In the following table I have gathered the shear modulus, bulk modulus and lattice parameter c of 11 crystals of space group Cmmm that contain carbon, which were obtained from MACE-MPA-0 calculations carried out in MACE.

```
crystal    shear modulus (GPa)  bulk modulus (GPa)  c (Å)
Ta5MoC6                    210              384.23  4.457
Ta5NbC6                    211              377.27  4.477
TiTa5C6                    220              358.80  4.447
Ta3AlC4                    167              319.54  3.132
V4CN3                      103              293.85  2.910
Ti2TaCrC4                  196              287.87  3.050
Hf3TiC4                    197              266.59  3.246
Zr6CN5                     147              245.99  4.620
Ti2Cr2CN3                  116              226.83  2.921
ScTi3C4                    159              219.37  3.114
HfTiC                       94              182.33  3.207
```

The bulk modulus and the shear modulus appear to be linked, since a higher bulk modulus generally comes with a higher shear modulus in this set. When V4CN3 and ScTi3C4 are compared, the tendency is reversed: V4CN3 has the higher bulk modulus, 293.85 GPa against 219.37 GPa, yet its shear modulus is lower, 103 GPa against 159 GPa. At 220 GPa, the shear modulus of TiTa5C6 is the highest in the table, whereas HfTiC has the lowest shear modulus, with 94 GPa.